## Band gap and ionisation energy across films that contain aluminium, as calculated

The band gap and ionisation energy shown for these 6 films that contain aluminium are calculated values, obtained with PBE+D3(BJ) in SIESTA 5.4.2. The structures themselves come from an earlier relaxation with LDA.

```
crystal             crystal structure    film  band gap (eV)  ionisation energy (eV)
AlGaO3(11-20)                     R3c   9.7 Å           2.40                   6.985
AlP(10-10)                   wurtzite  10.0 Å           1.81                   5.559
AlB3As2P2(11-20)                  R3m   3.4 Å           1.46                   5.444
AlAs(10-10)                  wurtzite   6.9 Å           1.63                   5.303
Al3In2As3P2(11-20)                R3m   8.1 Å           1.21                   5.200
Al3GaSbAs3(010)                    Cm  10.2 Å           0.64                   4.948
```

Sorting the table by ionisation energy reveals a broad trend: crystals with a higher ionisation energy mostly have a larger band gap too. The rule does not hold for every pair. AlB3As2P2(11-20) has a higher ionisation energy than AlAs(10-10) (5.444 eV against 5.303 eV), yet a smaller band gap (1.46 eV against 1.63 eV). At the top stands AlGaO3(11-20), whose ionisation energy of 6.985 eV is the highest in the table. At the other end lies Al3GaSbAs3(010), at 4.948 eV.